### Calculated volume per atom and bulk modulus of crystals that contain aluminium

For 11 crystals that contain aluminium, the volume per atom and bulk modulus given below were calculated with HSE06 in the unnamed plane-wave code.

| crystal | volume per atom (Å³) | bulk modulus (GPa) |
|---|---|---|
| AlN (zinc blende) | 10.398 | 212.0 |
| Al3Ni2Ru (P4/mmm) | 12.291 | 185.5 |
| AlNiCuIr (Pmmm) | 12.357 | 209.0 |
| Al3NiCu2 (P4/mmm) | 12.667 | 137.4 |
| Al3Cu2Ru (P4/mmm) | 13.245 | 147.9 |
| NbAl5Ni2 (I4/mmm) | 13.809 | 146.0 |
| Al8Co3Ni (Pm-3m) | 14.678 | 125.4 |
| TiAl5Co (P4/mmm) | 14.966 | 124.7 |
| TaNbAl10Pt4 (Cmmm) | 15.244 | 148.1 |
| AlAg2 (I4/mmm) | 16.612 | 97.2 |
| BaAl2AuGe (I4mm) | 22.330 | 67.0 |

The smallest volume per atom, 10.398 Å³, belongs to AlN, and the largest, 22.330 Å³, to BaAl2AuGe. The volume per atom broadly decreases as the bulk modulus increases across the table. Compared with Al3NiCu2, TaNbAl10Pt4 has a higher bulk modulus (148.1 GPa against 137.4 GPa) but a larger volume per atom (15.244 Å³ against 12.667 Å³), contrary to the trend.

Calculations of this kind do not show whether all of these crystals can be made, and some of them exist only on paper.